In Quantum ESPRESSO 7.5, with PBEsol+U, the band gap and lattice parameter a were calculated for 7 crystals with the zinc-blende structure, and the table reports the results. From the formula alone follows the mean atomic mass, which is therefore not a calculated quantity.

```
crystal	band gap (eV)	a (Å)	mean atomic mass (u)
MgO	3.5	4.574	20.15
MgS	3.3	5.648	28.18
ZnS	2.2	5.380	48.72
CuI	1.7	5.996	95.22
CdS	1.0	5.835	72.23
HgS	0.0	5.885	116.33
CdO	0.0	5.066	64.20
```

Among these crystals, CuI has the largest lattice parameter a, at 5.996 Å, while MgO has the smallest, at 4.574 Å. The lattice parameter a and the mean atomic mass tend to rise together: crystals with a larger lattice parameter a mostly show a higher mean atomic mass. The tendency does not hold for MgS and CdO. Of the two, MgS has the larger lattice parameter a (5.648 Å against 5.066 Å), while its mean atomic mass is lower: 28.18 u against 64.20 u. The 4 crystals that contain sulfur have a mean lattice parameter a of 5.687 Å, the others one of 5.212 Å. For ZnS 5.380 Å, CdS 5.835 Å, HgS 5.885 Å, which differ only in one element taken further down its group, the lattice parameter a goes up at each step. With a lattice parameter a of 5.835 Å for CdS and 5.885 Å for HgS, the two are almost alike in this respect, while their mean atomic masses of 72.23 u and 116.33 u differ clearly.